**Calculated maximum zone-centre phonon frequency without LO shift, volume per atom and minimum optical phonon frequency of crystals of space group P4/nmm**

The table lists the maximum zone-centre phonon frequency without LO shift, volume per atom and minimum optical phonon frequency of 11 crystals of space group P4/nmm. All values were calculated with PBE+D3(BJ) in VASP.

```
crystal  max. phonon at Γ, no LO shift (cm⁻¹)  volume per atom (Å³)  min. optical phonon at Γ (cm⁻¹)
MgO                                    659.28                 14.81                           −175.1
ZnSn2O3                                576.99                 17.10                           −120.0
Sb2Se                                  148.03                 25.36                             11.8
CuI                                    155.22                 25.15                             33.1
SnPbO2                                 482.37                 19.00                             38.6
HfSiTe                                 326.25                 20.75                             72.0
GdBrO                                  497.65                 20.03                             78.0
HfSiSe                                 340.56                 17.62                             97.2
SrHCl                                  961.18                 19.16                            100.2
CuS                                    306.41                 16.25                            134.7
LiHO                                  3781.31                  8.32                            289.0
```

The volume per atom is largest for Sb2Se, with 25.36 Å³. It is smallest for LiHO, with 8.32 Å³. Most crystals with a larger volume per atom have a lower maximum zone-centre phonon frequency without LO shift. The rule is not strict. The tendency fails for GdBrO and CuS. Of the two, GdBrO has the larger volume per atom, with 20.03 Å³ against 16.25 Å³. But the maximum zone-centre phonon frequency without LO shift of GdBrO is higher: 497.65 cm⁻¹ against 306.41 cm⁻¹. Imaginary phonon frequencies are written here with a negative sign. Their presence means that this form of the structure is not stable.